**Table of volume per atom and density for crystals of space group P1**

We calculate the volume per atom and density of 6 crystals of space group P1 with Stillinger-Weber in LAMMPS, and the table below gives the results. The mean atomic mass does not come from the calculations: it follows from the formula.

```
crystal         volume per atom (Å³)  density (g/cm³)  mean atomic mass (u)
Zn2Cd3HgTe6                    31.96              6.2                 119.5
Zn4Cd8Te4Se3S5                 26.57              5.4                  86.2
Zn4TeSeS2                      22.87              4.8                  66.5
Zn3Cd2HgS6                     22.25              5.1                  67.8
Zn5TeSeS3                      22.25              4.7                  63.0
Zn10TeSe3S6                    21.74              4.6                  60.5
```

Sorting the rows by volume per atom shows that the mean atomic mass mostly grows along with it, so a larger volume per atom tends to mean a higher mean atomic mass. The tendency does not hold for Zn4TeSeS2 and Zn3Cd2HgS6. Although Zn4TeSeS2 has the larger volume per atom of the two, 22.87 Å³ against 22.25 Å³, its mean atomic mass of 66.5 u is lower than the 67.8 u of Zn3Cd2HgS6.

Calculations of this kind do not show whether all of these crystals can be made, and some exist only on paper.